Computed formation energy and density in a set of crystals that contain nickel

The following values of formation energy and density were obtained by calculation for 8 crystals that contain nickel. All calculations used PW91 as implemented in VASP 6.6.1.

```
crystal           formation energy (eV/atom)  density (g/cm³)
Al3Ni2Cu (P4mm)                      -0.4280             5.67
Ni6As2P (P-6)                        -0.3136             8.01
Ni2As (P-62m)                        -0.2320             8.38
BeNiCu2 (P4/mmm)                     -0.0991             7.57
CoNi2Si6 (Immm)                      -0.4009             4.84
NiPtAs4 (P2_1/c)                     -0.3669             8.73
NiMo (R-3m)                           0.1836             9.45
Ni3Sn (Fm-3m)                        -0.1425             9.33
```

The data show that a higher formation energy is usually found alongside a higher density. NiPtAs4 and BeNiCu2 do not follow the tendency. The density is 8.73 g/cm³ for NiPtAs4 and 7.57 g/cm³ for BeNiCu2, so higher for NiPtAs4, while the formation energy of NiPtAs4 (-0.3669 eV/atom) is lower than that of BeNiCu2 (-0.0991 eV/atom).